### Point defects in crystals that contain antimony: outward shift of the neighbours, maximum shift of a host atom and defect formation energy

For 14 point defects in crystals that contain antimony, the outward shift of the neighbours, maximum shift of a host atom and defect formation energy were calculated with PET-OMAD-S using UPET 0.3.1, and the results are collected in the table below.

| crystal | crystal structure | defect | mean outward shift of neighbours (Å) | max. shift of a host atom (Å) | defect formation energy (eV) |
|---|---|---|---|---|---|
| Ga2SbAs | P-4m2 | Ga vacancy, cell of 31 atoms | -0.357 | 0.5 | 2.1 |
| AlGa3Sb4 | P-43m | Al vacancy, cell of 31 atoms | -0.444 | 0.4 | 2.0 |
| AlBSb2 | R3m | Al vacancy, cell of 27 atoms | -0.345 | 0.4 | 0.7 |
| Al5Sb2As2P | Cm | Sb-on-Al antisite (next to 3 As and 1 Sb), cell of 30 atoms | 0.220 | 0.3 | 1.9 |
| La2Au3Sb | Pmm2 | Au vacancy (next to 1 Au and 2 Sb), +1% biaxial strain in the (001) plane, cell of 23 atoms | -0.178 | 0.2 | 0.8 |
| GaSb | wurtzite | Ga-on-Sb antisite, cell of 36 atoms | -0.186 | 0.2 | 1.4 |
| LaAgSb2 | P4/nmm | Sb vacancy (4-fold site), cell of 31 atoms | -0.186 | 0.2 | 1.6 |
| Pt7Sb | Fm-3m | Pt vacancy (next to 10 Pt and 2 Sb), cell of 31 atoms | -0.061 | 0.2 | 0.7 |
| AlBSbAs | P1 | As-on-Sb antisite (next to 2 Al and 2 B), cell of 48 atoms | -0.140 | 0.2 | -0.5 |
| GaIn3Sb3P | Amm2 | In-on-Ga antisite, cell of 32 atoms | 0.133 | 0.1 | 0.2 |
| GaInSbAs | Pmm2 | As-on-Sb antisite, cell of 32 atoms | -0.129 | 0.1 | -0.3 |
| LaYSb2Te2 | P4mm | Sb vacancy, cell of 23 atoms | -0.039 | 0.1 | 0.9 |
| In4Sb3P | P-4m2 | Sb-on-In antisite (next to 2 P and 2 Sb), cell of 32 atoms | 0.064 | 0.1 | 1.1 |
| Al4Sb2AsP | Pm | As-on-P antisite, cell of 32 atoms | 0.067 | 0.1 | 0.1 |

Among these crystals, the outward shift of the neighbours is largest for the Sb-on-Al antisite in Al5Sb2As2P (0.220 Å) and smallest for the Al vacancy in AlGa3Sb4 (-0.444 Å). In most cases, a larger maximum shift of a host atom is accompanied by a smaller outward shift of the neighbours. The tendency does not hold for the Sb-on-Al antisite in Al5Sb2As2P and the As-on-Sb antisite in GaInSbAs. The maximum shift of a host atom is 0.3 Å for the Sb-on-Al antisite in Al5Sb2As2P and 0.1 Å for the As-on-Sb antisite in GaInSbAs, but the outward shift of the neighbours of the Sb-on-Al antisite in Al5Sb2As2P, 0.220 Å, is larger than the -0.129 Å of the As-on-Sb antisite in GaInSbAs. Energies are reported for neutral defects, the atoms being exchanged with the pure elements.